# Crystals of space group Pm: calculated minimum direct gaps

For 9 crystals of space group Pm, the minimum direct gaps were calculated with PBE+D4 using CP2K 2026.2, and the results are given below. A prior relaxation with PBEsol provided the crystal structures for these calculations. Unlike the other columns, the mean atomic mass comes directly from the formula, not from the calculations. The results say nothing about whether all of these crystals can be made, and some of them exist only on paper.

| crystal | mean atomic mass (u) | minimum direct gap (eV) |
|---|---|---|
| Al5Ga2InAs6P2 | 56 | 1.29 |
| Mg3Zn4CdO8 | 36 | 0.88 |
| MgZnCd2O4 | 47 | 0.54 |
| Al3InP4 | 40 | 1.84 |
| Zn4TeSe2S | 72 | 0.81 |
| La8Se3S3N4 | 83 | 1.44 |
| Al3InAs3P | 56 | 1.26 |
| KNaH2O2 | 16 | 2.94 |
| NaCuH2O2 | 20 | 1.26 |

In this table, minimum direct gap and mean atomic mass show no clear relation.